Computed elastic constant C13 and elastic constant C33 across crystals of space group I4/mmm that contain nickel

Calculated with PET-OMat-S in UPET, the elastic constant C13 and elastic constant C33 of 11 crystals of space group I4/mmm that contain nickel are collected in the table below.

\begin{tabular}{lrr}
\hline
crystal & C13 (GPa) & C33 (GPa) \\
\hline
FeCo2Ni & 136 & 229.11 \\
Al2Ni & 118 & 170.78 \\
Ni2Pd & 163 & 223.46 \\
MnNi2 & 121 & 189.81 \\
CoNi4Si10 & 123 & 183.49 \\
Ni2Cu2Ir & 166 & 210.22 \\
Fe2Ni3 & 139 & 286.07 \\
NiAuSn & 89 & 177.68 \\
VNi2 & 130 & 339.25 \\
NiAgSn & 77 & 151.84 \\
NiCuSn & 96 & 172.99 \\
\hline
\end{tabular}

Where the elastic constant C13 is higher, the elastic constant C33 is usually higher too. The tendency fails for Ni2Cu2Ir and VNi2. Although Ni2Cu2Ir has the higher elastic constant C13, 166 GPa against 130 GPa, its elastic constant C33 of 210.22 GPa is lower than the 339.25 GPa of VNi2. Down the group, the elastic constant C33 goes up and down: NiCuSn 172.99 GPa, NiAgSn 151.84 GPa, NiAuSn 177.68 GPa.